Using CP2K 2026.2 with LDA, we computed the elastic constant C13, elastic constant C11, Young's modulus and bulk modulus of 11 crystals of space group P-3m1 that contain germanium. The results are listed in the table.

```
crystal      C13 (GPa)  C11 (GPa)  Young's modulus (GPa)  bulk modulus (GPa)
GeSnTe4             51       75.2                  36.64                  57
Ge2Sb2Se5           32      114.6                  87.40                  52
GeBi2Sb2Te7         30       89.6                  71.62                  44
SiGe                30      172.9                 143.44                  85
Al2Ge2S5            24      113.4                  57.92                  51
Al2Ge2Te5           22       91.9                  51.96                  40
Sc2Ge2Te5           22       88.9                  62.15                  41
Sc2Ge2Se5           22      109.7                  64.66                  45
Al2Ge2Se5           21      107.3                  55.28                  44
Y2Ge2Te5            20       81.8                  56.47                  37
GeSeS               19      134.8                  54.79                  43
```

Of all the crystals in the table, GeSnTe4 had the highest elastic constant C13 (51 GPa), and GeSeS had the lowest elastic constant C13 (19 GPa). When the crystals were compared, those with a higher bulk modulus mostly also had a higher elastic constant C13. An exception to this was Al2Ge2Se5: its bulk modulus (44 GPa) was higher than that of Al2Ge2Te5 (40 GPa), but its elastic constant C13 (21 GPa) was lower than that of Al2Ge2Te5 (22 GPa). Along the series Al2Ge2S5 24 GPa, Al2Ge2Se5 21 GPa, Al2Ge2Te5 22 GPa, in which one element moved down its group, the elastic constant C13 did not follow a single direction.